Below are 7 crystals that contain copper with their formation energy, density and volume per atom. The values come from PBE calculations run in VASP. The mean atomic mass is not a calculated result. It follows from the chemical formula.

```
crystal    structure  mean atomic mass (u)  formation energy (eV/atom)  density (g/cm³)  volume per atom (Å³)
NaCuTe2H2       Pccm                 57.29                       −0.10             3.73                 25.49
Cu3PS4        Pmn2_1                 43.73                       −0.28             4.12                 17.61
Cu2SeS3           Pm                 50.37                       −0.09             4.76                 17.58
InCu            P3m1                 89.18                        0.21             7.71                 19.21
Ti3Cu4W         I4mm                 72.70                       −0.02             8.45                 14.29
Ni2CuPb         P3m1                 97.03                        0.19            11.21                 14.37
NiCuHg2       P4/mmm                130.85                        0.21            13.32                 16.31
```

Where the volume per atom is larger, the density is mostly lower. Compare NiCuHg2 with Ti3Cu4W. With 16.31 Å³ against 14.29 Å³, NiCuHg2 has the larger volume per atom. Its density, however, is higher, at 13.32 g/cm³ against 8.45 g/cm³. Although the atoms of NiCuHg2 take up more room than those of Ti3Cu4W, NiCuHg2 is denser. This is because its mean atomic mass, 130.85 u, is higher than that of Ti3Cu4W, 72.70 u. NaCuTe2H2 has the largest volume per atom in the table, 25.49 Å³. The smallest volume per atom belongs to Ti3Cu4W, at 14.29 Å³.